# Calculated density, band gap and mean nearest-neighbour distance of crystals that contain cadmium

The table lists the density, band gap and mean nearest-neighbour distance of 12 crystals that contain cadmium, calculated with PBEsol in VASP 6.6.1. Unlike the other columns, the mean atomic mass follows directly from the formula. The band gaps from PBEsol are, as a rule, underestimates of the measured values.

```
crystal       structure  density (g/cm³)  band gap (eV)  mean atomic mass (u)  mean nearest-neighbour distance (Å)
Mg4ZnCdO6          C2/m            5.084          2.160                    31                                 2.08
Be4CdSe2S3          R3m            3.892          2.058                    40                                 2.17
ZnCdO2         I4_1/amd            7.584          0.000                    52                                 2.10
Mg3Cd5SeS7         P3m1            3.996          1.109                    59                                 2.49
GaInCdS4           P222            4.262          1.495                    61                                 2.35
CdCu2SnTe2S2       Fmm2            5.654          0.000                    85                                 2.43
ZnCd2HgSe3S          Pm            6.077          0.190                    95                                 2.49
Zn4CdTe5             Cm            5.765          0.889                   101                                 2.64
ZnCd3Te4             Cm            5.815          0.709                   114                                 2.72
In2CdSnSb4           Cm            5.701          0.000                   118                                 2.80
Cd4HgTe3Se2        Imm2            6.219          0.146                   119                                 2.73
CdPbTe2          P4/mmm            7.882          0.000                   144                                 3.11
```

The mean nearest-neighbour distance is mostly larger where the mean atomic mass is higher, though not in every case. CdCu2SnTe2S2 and Mg3Cd5SeS7 run against this tendency: CdCu2SnTe2S2 has the higher mean atomic mass (85 u against 59 u), yet its mean nearest-neighbour distance is smaller (2.43 Å against 2.49 Å). At 3.11 Å, the mean nearest-neighbour distance of CdPbTe2 is the largest in the set. That of Mg4ZnCdO6, 2.08 Å, is the smallest.